Calculated heat capacity at 300 K, elastic constant C33 and entropy at 298 K of crystals of space group I4_1/a

Using Quantum ESPRESSO with PBEsol, we calculated the heat capacity at 300 K, elastic constant C33 and entropy at 298 K of 6 crystals of space group I4_1/a. Here are the numbers.

| crystal | isobaric heat capacity at 300 K (J/(K·mol of atoms)) | C33 (GPa) | entropy at 298 K (J/(K·mol of atoms)) |
|---|---|---|---|
| SrWS4 | 22.94 | 49 | 36.10 |
| NaIO4 | 20.64 | 50 | 24.93 |
| BaMoO4 | 19.66 | 85 | 25.14 |
| SrMoO4 | 19.42 | 105 | 22.64 |
| CaMoO4 | 19.15 | 126 | 20.46 |
| ZrSiO4 | 16.74 | 340 | 13.24 |

For the elastic constant C33, the range runs from 49 GPa for SrWS4 up to 340 GPa for ZrSiO4. Sorting the crystals by heat capacity at 300 K gives exactly the reverse of the order by elastic constant C33, with no exceptions. Going down the group in the series CaMoO4 126 GPa, SrMoO4 105 GPa, BaMoO4 85 GPa, the elastic constant C33 decreases at every step.